Calculations with VASP 6.6.1 at the PBEsol level have now been completed for 11 crystals of space group P4/mmm, and the table gives their density of states near the Fermi level, net spin moment per atom and formation energy. Unlike the other columns, the mean atomic mass comes from the formula and not from the calculations.

| crystal | mean atomic mass (u) | DOS within 0.2 eV of the Fermi level (states/eV per atom) | net moment per atom (μB) | formation energy (eV/atom) |
|---|---|---|---|---|
| TiFePd6 | 93 | 0.61 | 0.6 | -0.3832 |
| FeCoNiPt | 92 | 0.83 | 1.4 | -0.0673 |
| Nb2FeRu | 86 | 0.83 | 0.4 | -0.1519 |
| Fe5Ni3Pt2 | 85 | 0.73 | 1.6 | -0.0730 |
| LaV2PbO5 | 59 | 0.57 | 0.3 | -2.2768 |
| MnFe6Ge | 58 | 1.06 | 1.5 | -0.0461 |
| BaHfFe2O6 | 52 | 0.51 | 0.4 | -2.0661 |
| La2NiGeO6 | 51 | 0.13 | 0.1 | -2.4718 |
| Ca2TaFeO6 | 41 | 0.29 | 0.3 | -2.6275 |
| Ca2FeNiO6 | 29 | 0.49 | 0.4 | -1.8557 |
| Ca2VFeO6 | 28 | 0.26 | 0.2 | -2.4943 |

Where the density of states near the Fermi level is higher, the formation energy is usually higher too. The trend does not hold for LaV2PbO5 and Ca2FeNiO6. Although LaV2PbO5 has the higher density of states near the Fermi level (0.57 states/eV per atom against 0.49 states/eV per atom), its formation energy is lower: -2.2768 eV/atom against -1.8557 eV/atom.

Among these crystals, MnFe6Ge has the highest formation energy (-0.0461 eV/atom) and Ca2TaFeO6 the lowest (-2.6275 eV/atom). On average, the formation energy comes to -2.2987 eV/atom for the 6 crystals that contain oxygen, against -0.1443 eV/atom for the rest.